Lithium vacancies: defect formation energy and maximum shift of a host atom

This table summarizes defect formation energy and maximum shift of a host atom of 13 lithium vacancies, as computed at the PET-OMat-S level with UPET.

| crystal | crystal structure | defect | defect formation energy (eV) | max. shift of a host atom (Å) |
|---|---|---|---|---|
| Li4ZnRh2Pb | R3m | Li vacancy (site 4 of 4), cell of 31 atoms | 1.2 | 0.3 |
| Li2NbBiO6 | R3 | Li vacancy (3-fold site), cell of 39 atoms | 4.9 | 0.2 |
| Li2Ga4PtRh | R-3m | Li vacancy, cell of 31 atoms | 0.6 | 0.2 |
| Li6WSiS8 | P-42m | Li vacancy (site 2 of 3), cell of 31 atoms | 2.7 | 0.2 |
| LiAlH4 | I4_1/a | Li vacancy, cell of 59 atoms | 1.8 | 0.2 |
| LiH | rock salt | Li vacancy, cell of 53 atoms | 2.0 | 0.2 |
| Li6VCl8 | Fm-3m | Li vacancy, cell of 29 atoms | 2.0 | 0.1 |
| Li3BS3 | Pnma | Li vacancy (site 2 of 2), cell of 27 atoms | 2.8 | 0.1 |
| LiBr | wurtzite | Li vacancy, cell of 35 atoms | 3.3 | 0.1 |
| Ba3LiN | P6_3/mmc | Li vacancy, cell of 29 atoms | 0.2 | 0.1 |
| LiTiO2 | I4_1/amd | Li vacancy, cell of 31 atoms | 1.5 | 0.1 |
| LiPd2Ge | Heusler | Li vacancy, cell of 31 atoms | 1.3 | 0.0 |
| LiFeAs | P4/nmm | Li vacancy, cell of 23 atoms | 1.2 | 0.0 |

We see no systematic dependence of maximum shift of a host atom on defect formation energy here. All defects are neutral, and their energies refer to atoms exchanged with the pure elements.